The table below lists the density, band gap and volume per atom of 9 crystals that contain chlorine, calculated with PBEsol+D3 in SIESTA. Mean atomic masses were obtained from the formulas, not from the calculations.

```
crystal,density (g/cm³),band gap (eV),mean atomic mass (u),volume per atom (Å³)
Rb4Cl3F (Pm-3m),2.998,4.585,58,32.34
BaSrCl4 (P4/mmm),3.445,5.418,61,29.46
Rb2ClF (P4/mmm),3.178,4.808,56,29.44
RbCl (CsCl type),3.481,5.150,60,28.84
Cd2PCl (P3m1),4.617,0.000,73,26.18
AgBiPCl (R3m),7.098,0.464,96,22.42
MgCl2 (CdI2 type),2.430,5.537,32,21.68
La2B4BrClO8 (P1),4.424,4.118,35,13.24
LaB2ClO4 (P-1),4.154,4.607,32,12.99
```

Crystals with a larger band gap mostly have a lower density. Compared with Rb4Cl3F, RbCl has the larger band gap (5.150 eV against 4.585 eV), but its density, 3.481 g/cm³, is higher than the 2.998 g/cm³ of Rb4Cl3F. At 5.537 eV, the band gap of MgCl2 is the largest in the table, while Cd2PCl has the smallest, 0.000 eV.